Crystals of space group Pm-3m that contain nitrogen: maximum zone-centre phonon frequency without LO shift and mean nearest-neighbour distance

Logged here are 14 crystals of space group Pm-3m that contain nitrogen with their maximum zone-centre phonon frequency without LO shift and mean nearest-neighbour distance, computed at the PBEsol level using the unnamed code.

| crystal | max. phonon at Γ, no LO shift (cm⁻¹) | mean nearest-neighbour distance (Å) |
|---|---|---|
| La3YN | 232.2 | 2.7814 |
| GaHg3N | 296.2 | 2.5369 |
| GaCd3N | 370.0 | 2.4609 |
| Zn3GaN | 397.9 | 2.2325 |
| Y3CuN | 399.6 | 2.5371 |
| Zr3HfN4 | 509.1 | 2.2698 |
| GaCu3N | 519.8 | 2.1202 |
| ZrHf3N4 | 524.3 | 2.2573 |
| Hf3VN4 | 553.7 | 2.2170 |
| Zr3HfCN3 | 556.2 | 2.2844 |
| HfTa3CN3 | 589.4 | 2.2103 |
| Cr4C3N | 611.9 | 2.0237 |
| Co4N | 648.2 | 1.9870 |
| Ti4BN3 | 671.7 | 2.1295 |

Mean nearest-neighbour distance runs from 1.9870 Å for Co4N up to 2.7814 Å for La3YN. There is a general tendency in the table for a larger mean nearest-neighbour distance to go with a lower maximum zone-centre phonon frequency without LO shift, although it does not hold for every pair. Compare Zr3HfCN3 and Zn3GaN. Although Zr3HfCN3 has the larger mean nearest-neighbour distance (2.2844 Å, with 2.2325 Å for Zn3GaN), its maximum zone-centre phonon frequency without LO shift is higher, at 556.2 cm⁻¹ against 397.9 cm⁻¹.